Calculated band gap on the k-point mesh and maximum atomic spin moment of crystals that contain tin

Calculated with r2SCAN in VASP, the band gap on the k-point mesh and maximum atomic spin moment of 8 crystals that contain tin are set out below. All crystal structures were relaxed beforehand with PBE+U. A gap below 0.1 eV counts as zero.

```
crystal      structure  gap on the k-point mesh (eV)  max. spin moment of an atom (μB)
KCo2SnF9          C2/c                           0.7                               3.2
Ba4Cr3SnO12       C2/m                           0.0                               2.2
NiSnSbF7          Cmcm                           0.0                               1.7
NaMnSnO4          Cmcm                           0.0                               3.8
TiMn4SnO8        I-4m2                           0.6                               4.5
Mn4SiSnO8        I-4m2                           0.7                               4.5
Rb2Fe3SnF12       R-3m                           0.3                               3.7
MnTlSnF7          Cmcm                           2.8                               4.6
```

The maximum atomic spin moment ranges from 1.7 μB for NiSnSbF7 to 4.6 μB for MnTlSnF7. Crystals with a larger maximum atomic spin moment tend to have a larger band gap on the k-point mesh as well. One departure from the tendency involves NaMnSnO4 and KCo2SnF9. Although NaMnSnO4 has the larger maximum atomic spin moment of the two, at 3.8 μB against 3.2 μB, its band gap on the k-point mesh of 0.0 eV is smaller than the 0.7 eV of KCo2SnF9.